## Maximum atomic spin moment and density of states near the Fermi level of films with (11-20) faces, calculated values

Here are the maximum atomic spin moment and density of states near the Fermi level of 11 films with (11-20) faces. None of these values is taken from experiment: each comes from my own PBEsol calculation in GPAW.

```
crystal          crystal structure                   film  max. spin moment of an atom (μB)  DOS within 0.2 eV of the Fermi level (states/eV per atom)
Zr3VW2C6(11-20)                  –  9 Å, V at the surface                              0.53                                                        0.4
ZnCo(11-20)                WC type                  6.4 Å                              1.59                                                        0.8
Fe2TeSe(11-20)               P-6m2                  5.8 Å                              1.62                                                        1.0
Sc2V(11-20)                  P-6m2                  9.4 Å                              2.04                                                        1.1
FeMo2(11-20)             CdI2 type                 10.9 Å                              2.37                                                        0.9
CrFeTeSe(11-20)               P3m1                  7.7 Å                              2.62                                                        0.8
FeCoNi(11-20)                 P3m1                  3.7 Å                              2.84                                                        1.3
FePd(11-20)                   R-3m                  5.3 Å                              2.96                                                        0.9
SrMn2As2(11-20)              P-3m1                  4.0 Å                              2.98                                                        0.6
Cr2SbTe(11-20)               P-6m2                  8.0 Å                              3.11                                                        0.6
MnPdTe2(11-20)               P-3m1                  8.3 Å                              3.44                                                        0.5
```

I find the largest maximum atomic spin moment for MnPdTe2(11-20) (3.44 μB) and the smallest for Zr3VW2C6(11-20) (0.53 μB). No clear tendency links the maximum atomic spin moment to the density of states near the Fermi level among these crystals.